## Films with (100) faces that contain germanium: surface energy and mean nearest-neighbour distance

We calculated surface energy and mean nearest-neighbour distance for 13 films with (100) faces that contain germanium. The runs used PET-OMAD-S in UPET. Results are in the table.

```
crystal           crystal structure    film  surface energy (J/m²)  mean nearest-neighbour distance (Å)
SiGeO4(100)                  Pmn2_1   7.0 Å                   2.42                               1.7637
Si3GeC2(100)                  I-4m2   9.7 Å                   1.30                               1.9532
LaCo2SiGe(100)                 I4mm   4.0 Å                   1.57                               2.3674
Pd2SiGe(100)                 Pmn2_1   6.9 Å                   1.38                               2.4097
Pt2SiGe(100)                 Pmn2_1   3.7 Å                   1.16                               2.4158
PtGe2(100)                     Pnnm   5.8 Å                   1.57                               2.4366
CaBe2Ge2(100)                P4/nmm  12.1 Å                   0.97                               2.4419
PtGe(100)                      Pnma  11.5 Å                   1.49                               2.4754
TiPtSiGe(100)                Pmn2_1   7.2 Å                   1.61                               2.4786
SiGe2Pb(100)                 Pmn2_1  10.5 Å                   0.80                               2.4787
Si2Ge3Pb(100)                 I-4m2   6.2 Å                   0.78                               2.5293
Sc2GeTe2Se2(100)               Imm2   8.6 Å                   0.29                               2.6578
GePb2(100)                    I-4m2   4.7 Å                   0.27                               2.9080
```

GePb2(100) has the largest mean nearest-neighbour distance in the table, at 2.9080 Å. SiGeO4(100) has the smallest, at 1.7637 Å. The trend is negative. Crystals whose surface energy is higher usually show a smaller mean nearest-neighbour distance. Compare TiPtSiGe(100) and Si3GeC2(100). Surface energy: 1.61 J/m² and 1.30 J/m². Mean nearest-neighbour distance: 2.4786 Å and 1.9532 Å. So TiPtSiGe(100) has the higher surface energy but the larger mean nearest-neighbour distance.